Crystals of four elements and their calculated volume per atom and formation energy

All values of volume per atom and formation energy in the table refer to 9 crystals of four elements and were computed with the unnamed plane-wave code at the rVV10 level.

| crystal | volume per atom (Å³) | formation energy (eV/atom) |
|---|---|---|
| Zr3TiSe4S4 (Cm) | 24.015 | -1.430 |
| ScInTe2Se (R3m) | 29.690 | -0.770 |
| TaPtSe2S2 (C2/m) | 22.231 | -0.545 |
| Bi3SbSe4S2 (Pm) | 28.463 | -0.401 |
| PdWSe2S2 (Cm) | 20.979 | -0.331 |
| In8MoSe6S (P3m1) | 29.378 | -0.256 |
| NaHgB2C2 (P-3m1) | 11.773 | 0.149 |
| Al2InB3N6 (P-6m2) | 13.637 | 0.246 |
| SnPbTeC (R3m) | 30.753 | 0.747 |

- The highest formation energy in the table is found for SnPbTeC, at 0.747 eV/atom, and the lowest for Zr3TiSe4S4, at -1.430 eV/atom.
- In this set of crystals, knowing the formation energy gives little indication of the volume per atom.
- Averaged over the 6 crystals that contain selenium, the formation energy is -0.622 eV/atom, compared with 0.381 eV/atom for the others.